Calculations with mBJ, carried out in VASP, yielded the band gaps of the 7 crystals that contain cadmium shown in the table. The structures used had been relaxed beforehand with PBE. The mean atomic mass listed in the table is obtained from the formula alone.

```
crystal      structure  mean atomic mass (u)  band gap (eV)
Cd2B2O5            P-1                  36.3            4.7
ZnCdSnO4        Pmc2_1                  51.5            2.3
In2CdO4         spinel                  58.0            2.9
Zn2Cd2TeSe3       Fmm2                  90.0            1.9
CdHgSeS           Pmm2                 106.0            1.1
Cd2HgSe3          Imm2                 110.4            1.2
HgCdSe2           P3m1                 117.7            0.8
```

In most cases, the mean atomic mass is lower where the band gap is larger. One departure is seen for In2CdO4, whose band gap of 2.9 eV is larger than the 2.3 eV of ZnCdSnO4, while its mean atomic mass of 58.0 u is higher than the 51.5 u of ZnCdSnO4.